For 7 sheets that contain antimony, the mean nearest-neighbour distance and effective electron mass listed in the table are results of calculations carried out with VASP 6.6.1 at the r2SCAN+D4 level.

| crystal | form | mean nearest-neighbour distance (Å) | electron mass (mₑ) |
|---|---|---|---|
| Sb2AsPO8 | single layer | 1.6757 | 1.031 |
| Sb2TeSe2 | single layer | 2.8717 | 0.117 |
| Sb2S3 | 2 layers | 2.7029 | 0.162 |
| BiSbSe3 | single layer | 2.8554 | 0.129 |
| Sb2AsPS8 | single layer | 2.1560 | 0.537 |
| Sb2Te2Se | single layer | 2.9822 | 0.121 |
| BiSbTe3 | 2 layers | 3.0591 | 0.104 |

The largest effective electron mass in the set belongs to Sb2AsPO8 (1.031 mₑ), and the smallest to BiSbTe3 (0.104 mₑ). On the whole, the mean nearest-neighbour distance and the effective electron mass move in opposite directions: where the mean nearest-neighbour distance is larger, the effective electron mass is usually smaller. A counterexample is provided by Sb2Te2Se, whose mean nearest-neighbour distance is larger than that of Sb2TeSe2 (2.9822 Å against 2.8717 Å) while its effective electron mass is larger (0.121 mₑ against 0.117 mₑ).